Density and volume per atom across crystals that contain arsenic

Here we have 8 crystals that contain arsenic, and for each one the table lists the density and volume per atom, all calculated with PBE+D3(BJ) in SIESTA.

| crystal | structure | density (g/cm³) | volume per atom (Å³) |
|---|---|---|---|
| Al4SbAs3 | P-43m | 3.8 | 24.637 |
| CsAsO2 | Pbcm | 4.5 | 22.046 |
| KSr2AsI2 | P-6m2 | 4.0 | 37.194 |
| Cs3RbAs4O8 | Pm | 4.4 | 21.468 |
| In2AsP | R3m | 5.1 | 27.494 |
| AlGa3In2As6 | P3m1 | 5.0 | 25.289 |
| Mg2AsCl | P3m1 | 2.9 | 22.842 |
| MgCd2AsP | P3m1 | 5.6 | 21.035 |

Of all the crystals here, KSr2AsI2 gives the largest volume per atom, 37.194 Å³, and MgCd2AsP the smallest volume per atom, 21.035 Å³. As for density and volume per atom, I can't see a clear link between them in these numbers. Divide the mean atomic mass by the volume per atom and you have the density. In u and Å³, a factor of 1.6605 turns that into g/cm³.